**The band gap and elastic constant C33 of crystals that contain scandium**

For 6 crystals that contain scandium, we collect here the band gap and elastic constant C33 as calculated with r2SCAN using the unnamed code.

```
crystal      structure  band gap (eV)  C33 (GPa)
Sc2InN3         I4/mmm            0.9      340.8
ScAlO3             R32            5.0      339.3
LuScAlBiO6          R3            3.0      209.2
Sc2Al4FeGe2     I4/mmm            0.0      202.6
Y3Sc2InAs6        P3m1            0.0      143.0
Sc2GaCo         P4/mmm            0.0      117.8
```

The band gap and the elastic constant C33 tend to rise together, with a larger band gap generally accompanied by a higher elastic constant C33. ScAlO3 does not fit this tendency: its band gap is larger than that of Sc2InN3 (5.0 eV against 0.9 eV), yet its elastic constant C33 is lower (339.3 GPa against 340.8 GPa).